Calculations with PBE in the unnamed code gave density of states near the Fermi level, defect formation energy and maximum shift of a host atom for 14 point defects in crystals that contain hafnium, as tabulated below.

```
crystal      crystal structure                                                      defect  DOS within 0.4 eV of the Fermi level (states/eV per atom)  defect formation energy (eV)  max. shift of a host atom (Å)
YZr2Hf                    P3m1                           Hf interstitial, cell of 49 atoms                                                      1.117                          2.68                           2.41
ZrHfCrN3                  P3m1                         Cr-on-Zr antisite, cell of 36 atoms                                                      0.338                          2.94                           0.14
ZrHfTi2W8                 P3m1  Ti vacancy (next to 1 Hf, 3 Ti and 12 W), cell of 35 atoms                                                      0.737                          5.57                           0.05
ZrHf                   WC type                         Hf-on-Zr antisite, cell of 36 atoms                                                      1.009                          0.00                           0.01
ScHf3Al12                 P4mm           Sc-on-Hf antisite (site 2 of 3), cell of 32 atoms                                                      0.285                         −0.20                           0.04
HfSi                      Pnma                           Si interstitial, cell of 33 atoms                                                      0.345                          5.98                           0.32
Hf4CN2                   I-4m2                  Hf vacancy (5-fold site), cell of 34 atoms                                                      0.452                          4.21                           0.14
Hf4CN3                    Cmmm             C-on-N antisite (site 2 of 2), cell of 32 atoms                                                      0.257                          1.10                           0.03
Ba3HfPb2O9              P4/mmm           Hf-on-Ba antisite (site 2 of 2), cell of 30 atoms                                                      0.110                          3.85                           0.53
HfPdBi                    I4mm                         Hf-on-Bi antisite, cell of 27 atoms                                                      0.623                         −0.37                           0.22
HfPtBi                    I4mm                           Hf interstitial, cell of 28 atoms                                                      0.630                          2.09                           1.64
Hf2Ta3Nb3C8                 Cm           Hf-on-Nb antisite (site 1 of 3), cell of 32 atoms                                                      0.303                         −0.75                           0.03
Zr2Hf3N5                  R-3m                                Zr vacancy, cell of 29 atoms                                                      0.269                          2.31                           0.09
HfNbN2                    Pmma                         Nb-on-Hf antisite, cell of 32 atoms                                                      0.382                          0.87                           0.03
```

The data show no consistent pattern between density of states near the Fermi level and maximum shift of a host atom. The defects are neutral. Their energies are for atoms exchanged with the pure elements.